Calculated volume per atom and density of crystals that contain calcium

For 19 crystals that contain calcium, the volume per atom and density below were computed with LDA using VASP. The mean atomic mass follows directly from the formula.

```json
[
  {"crystal": "CaBeBC (P3m1)", "volume per atom (Å³)": 11.5, "density (g/cm³)": 2.6, "mean atomic mass (u)": 18},
  {"crystal": "CaLi2 (cubic Laves)", "volume per atom (Å³)": 25.5, "density (g/cm³)": 1.2, "mean atomic mass (u)": 18},
  {"crystal": "CaC2 (I4/mmm)", "volume per atom (Å³)": 14.8, "density (g/cm³)": 2.4, "mean atomic mass (u)": 21},
  {"crystal": "CaF2 (fluorite)", "volume per atom (Å³)": 12.6, "density (g/cm³)": 3.4, "mean atomic mass (u)": 26},
  {"crystal": "CaMg3 (P-6m2)", "volume per atom (Å³)": 25.4, "density (g/cm³)": 1.9, "mean atomic mass (u)": 28},
  {"crystal": "CaMg3 (Fm-3m)", "volume per atom (Å³)": 24.1, "density (g/cm³)": 1.9, "mean atomic mass (u)": 28},
  {"crystal": "CaMg (P4/mmm)", "volume per atom (Å³)": 28.6, "density (g/cm³)": 1.9, "mean atomic mass (u)": 32},
  {"crystal": "CaMg (NiAs type)", "volume per atom (Å³)": 29.9, "density (g/cm³)": 1.8, "mean atomic mass (u)": 32},
  {"crystal": "NaCa3 (ReO3 type)", "volume per atom (Å³)": 57.0, "density (g/cm³)": 1.0, "mean atomic mass (u)": 36},
  {"crystal": "Ca3Mg (Cu3Au type)", "volume per atom (Å³)": 33.0, "density (g/cm³)": 1.8, "mean atomic mass (u)": 36},
  {"crystal": "CaSc (CsCl type)", "volume per atom (Å³)": 28.6, "density (g/cm³)": 2.5, "mean atomic mass (u)": 43},
  {"crystal": "CaPbF6 (Fm-3m)", "volume per atom (Å³)": 19.2, "density (g/cm³)": 3.9, "mean atomic mass (u)": 45},
  {"crystal": "Ba2CaMoO6 (Fm-3m)", "volume per atom (Å³)": 14.2, "density (g/cm³)": 5.9, "mean atomic mass (u)": 51},
  {"crystal": "CaPd3O4 (Pm-3n)", "volume per atom (Å³)": 11.4, "density (g/cm³)": 7.7, "mean atomic mass (u)": 53},
  {"crystal": "CaZn3 (Fm-3m)", "volume per atom (Å³)": 16.7, "density (g/cm³)": 5.9, "mean atomic mass (u)": 59},
  {"crystal": "CaPd2As2 (I4/mmm)", "volume per atom (Å³)": 18.1, "density (g/cm³)": 7.4, "mean atomic mass (u)": 81},
  {"crystal": "CaLa (CsCl type)", "volume per atom (Å³)": 35.8, "density (g/cm³)": 4.2, "mean atomic mass (u)": 89},
  {"crystal": "CaSb2 (P2_1/m)", "volume per atom (Å³)": 26.3, "density (g/cm³)": 6.0, "mean atomic mass (u)": 95},
  {"crystal": "CaMg2Bi2 (P-3m1)", "volume per atom (Å³)": 28.3, "density (g/cm³)": 6.0, "mean atomic mass (u)": 101}
]
```

The mean atomic mass mostly rises with the density: a higher density tends to come with a higher mean atomic mass. Compare CaBeBC and NaCa3: the density is 2.6 g/cm³ against 1.0 g/cm³, so higher for CaBeBC, but the mean atomic mass of CaBeBC, 18 u, is lower than the 36 u of NaCa3. NaCa3 has heavier atoms than CaBeBC, yet is less dense. The reason is the room they take up, 57.0 Å³ per atom against 11.5 Å³. CaF2 and Ca3Mg likewise run against the trend, since the density of CaF2 is higher, 3.4 g/cm³ compared with 1.8 g/cm³, while its mean atomic mass is lower, 26 u compared with 36 u. Ca3Mg is less dense than CaF2 although its atoms are heavier, because they take up more room: 33.0 Å³ per atom against 12.6 Å³. The density ranges from 1.0 g/cm³ for NaCa3 to 7.7 g/cm³ for CaPd3O4. With density 5.9 g/cm³ for CaZn3 and 6.0 g/cm³ for CaMg2Bi2, the two are close, yet their mean atomic masses differ clearly: 59 u against 101 u.